Values: formation energy, volume per atom and density of 8 crystals of three elements, obtained from PBE calculations run in the unnamed plane-wave code. The mean atomic mass is not a calculated result but follows from the formula.

```
crystal                    formation energy (eV/atom)  mean atomic mass (u)  volume per atom (Å³)  density (g/cm³)
BaCaSb4 (Pm)                                   -0.669                 110.7                32.639            5.634
SnTeS (R3m)                                    -0.004                  92.8                28.476            5.411
Ag4SO (P-43m)                                  -0.091                  79.9                22.241            5.967
PbSbO3 (cubic perovskite)                      -1.089                  75.4                15.074            8.305
SnSO (Pna2_1)                                  -0.719                  55.6                18.392            5.019
Co8CN (Fm-3m)                                   0.141                  49.7                10.351            7.981
K2PtF6 (P-3m1)                                 -2.157                  43.0                16.078            4.444
Na2GeO3 (Cmc2_1)                               -1.774                  27.8                14.436            3.194
```

The volume per atom is largest for BaCaSb4, at 32.639 Å³, and smallest for Co8CN, at 10.351 Å³. The volume per atom mostly rises with the mean atomic mass: a higher mean atomic mass tends to come with a larger volume per atom. PbSbO3 goes against this: its mean atomic mass is higher than that of SnSO (75.4 u against 55.6 u), yet its volume per atom is smaller (15.074 Å³ against 18.392 Å³).